Ionisation energy, minimum direct gap and electron affinity of films with (010) faces

For 14 films with (010) faces, I ran r2SCAN calculations in GPAW and collected the ionisation energy, minimum direct gap and electron affinity in the table below. All geometries come from an earlier relaxation with PBE.

\begin{tabular}{lrrrrr}
\hline
crystal & crystal structure & film & ionisation energy (eV) & minimum direct gap (eV) & electron affinity (eV) \\
\hline
HfSnO4(010) & P2\_1/m & 7.0 Å & 7.52 & 3.5 & 4.140 \\
AlGaInAs3(010) & Imm2 & 10.4 Å & 5.24 & 1.3 & 4.147 \\
GaAlP2(010) & Pmc2\_1 & 20.2 Å & 5.73 & 2.0 & 4.053 \\
GaInS3(010) & Cm & 7.7 Å & 6.61 & 2.3 & 4.300 \\
AlGaSbAs(010) & Cm & 4.2 Å & 5.61 & 1.9 & 3.697 \\
AlGa2N3(010) & Imm2 & 4.8 Å & 5.60 & 2.3 & 3.966 \\
In4SbAsP2(010) & Cm & 6.6 Å & 5.18 & 1.0 & 4.427 \\
AlGa5As6(010) & Cm & 12.2 Å & 5.30 & 1.4 & 4.017 \\
Cu2SnS3(010) & Cc & 5.8 Å & 5.07 & 0.4 & 4.843 \\
HfTiS4(010) & Pc & 6.2 Å & 6.92 & 1.5 & 5.396 \\
Al2GaAsP2(010) & Imm2 & 17.8 Å & 5.56 & 2.0 & 4.237 \\
Ga5SbAs4(010) & Cm & 4.1 Å & 5.42 & 1.9 & 3.764 \\
Al3GaAs3P(010) & Cm & 4.0 Å & 5.90 & 2.4 & 3.652 \\
SiGe3Sn2(010) & Cm & 8.5 Å, H-capped & 4.77 & 1.5 & 3.546 \\
\hline
\end{tabular}

There is a tendency for the ionisation energy to be higher where the minimum direct gap is larger. AlGa2N3(010) and HfTiS4(010) go against this: the minimum direct gap of AlGa2N3(010) is larger (2.3 eV against 1.5 eV), yet its ionisation energy is lower (5.60 eV against 6.92 eV). HfSnO4(010) has the largest minimum direct gap in the table at 3.5 eV, and Cu2SnS3(010) the smallest minimum direct gap at 0.4 eV.